Mean nearest-neighbour distance and density for a set of crystals of four elements

We calculated mean nearest-neighbour distance and density for 10 crystals of four elements. The method was PBEsol, and the program was VASP 6.6.1. Unlike the other columns, the mean atomic mass follows from the formula and was not calculated.

| crystal | structure | mean atomic mass (u) | mean nearest-neighbour distance (Å) | density (g/cm³) |
|---|---|---|---|---|
| Zn2CdHgTe4 | I-4 | 119 | 2.6773 | 6.4 |
| HfMoSiC | R3m | 79 | 2.2768 | 9.4 |
| Al2GaSb2As | Cm | 74 | 2.5469 | 4.5 |
| Sc2ZnGeO6 | P-6m2 | 32 | 1.9246 | 4.8 |
| Hf2Ti2C3N | R-3m | 63 | 2.2047 | 9.6 |
| PtSn3Se7S | Cm | 95 | 2.5550 | 6.2 |
| La6ZnAlC2 | P4/mmm | 95 | 2.7702 | 5.9 |
| Zn4Cd3Se3S4 | R3m | 69 | 2.4016 | 5.0 |
| CaCuTeO | Pmmm | 62 | 2.3539 | 4.6 |
| Y3AlInN5 | Cm | 48 | 2.1517 | 6.1 |

Sorting by the mean nearest-neighbour distance roughly sorts the crystals by the mean atomic mass as well, in the same direction. The tendency does not hold for Zn4Cd3Se3S4 and HfMoSiC. Zn4Cd3Se3S4 has a larger mean nearest-neighbour distance (2.4016 Å vs. 2.2768 Å). Its mean atomic mass is nonetheless lower (69 u vs. 79 u). The mean nearest-neighbour distance ranges from 1.9246 Å for Sc2ZnGeO6 to 2.7702 Å for La6ZnAlC2.